Results for sheets that contain zirconium: ionisation energy and mean nearest-neighbour distance

For 15 sheets that contain zirconium, the ionisation energy and mean nearest-neighbour distance were calculated in GPAW 26.7.0 with PBE, and the table collects the results.

```
crystal	ionisation energy (eV)	mean nearest-neighbour distance (Å)
ZrSnO4	7.9	2.11
Zr3PtSeS7	6.2	2.49
ZrHf2S6	6.4	2.56
ZrSnS4	6.6	2.57
ZrHfPt2Se8	5.5	2.57
Zr4SeS7	6.3	2.58
Zr3SnS8	6.6	2.58
ZrHfSeS3	6.1	2.58
Zr2SnS6	6.7	2.58
ZrHf2Se3S3	5.8	2.60
ZrHfSe2S2	5.9	2.60
ZrHfTeSeS2	5.2	2.64
ZrHf3Se8	5.6	2.69
Zr2TeSe3	5.7	2.72
ZrTe2	5.0	2.91
```

At the top of the range in ionisation energy stood ZrSnO4 with 7.9 eV, and at the bottom ZrTe2 with 5.0 eV. As a tendency, crystals with a higher ionisation energy showed a smaller mean nearest-neighbour distance. This did not hold for Zr2SnS6 and Zr3PtSeS7. Zr2SnS6 had a higher ionisation energy (6.7 eV, against 6.2 eV for Zr3PtSeS7), and yet its mean nearest-neighbour distance was larger: 2.58 Å against 2.49 Å. Taken as a group, the 4 crystals that contain tin averaged 7.0 eV in ionisation energy, the remaining ones 5.8 eV.